# Calculated mean nearest-neighbour distance, c-axis product of resistivity and mean free path and Drude plasma energy of crystals of three elements

Calculations with PBE in GPAW 26.7.0 supply the mean nearest-neighbour distance, c-axis product of resistivity and mean free path and Drude plasma energy of 8 crystals of three elements, and these values make up the table below.

```
crystal  structure  mean nearest-neighbour distance (Å)  c-axis product of resistivity and mean free path (×10⁻¹⁶ Ω m²)  Drude plasma energy (eV)
ZrTaC2        R-3m                                 2.27                                                            9.63                     6.035
W2MoC3         R32                                 2.20                                                           36.55                     3.131
HfTiC2      P4/mmm                                 2.25                                                           23.96                     3.476
TiCrC         P3m1                                 2.02                                                           19.28                     2.670
WSiC2        P-4m2                                 1.95                                                            8.72                     5.591
TiMoN          R3m                                 2.09                                                           11.29                     4.160
HfTiC2        R-3m                                 2.23                                                           23.37                     3.562
TiTaSi2       R-3m                                 2.55                                                           12.99                     4.356
```

A higher Drude plasma energy is generally accompanied by a smaller c-axis product of resistivity and mean free path in this table. One exception is HfTiC2 (P4/mmm). Its Drude plasma energy of 3.476 eV exceeds the 2.670 eV of TiCrC, while its c-axis product of resistivity and mean free path, at 23.96 ×10⁻¹⁶ Ω m², is larger than that of TiCrC, at 19.28 ×10⁻¹⁶ Ω m². The c-axis product of resistivity and mean free path ranges from 8.72 ×10⁻¹⁶ Ω m² for WSiC2 to 36.55 ×10⁻¹⁶ Ω m² for W2MoC3.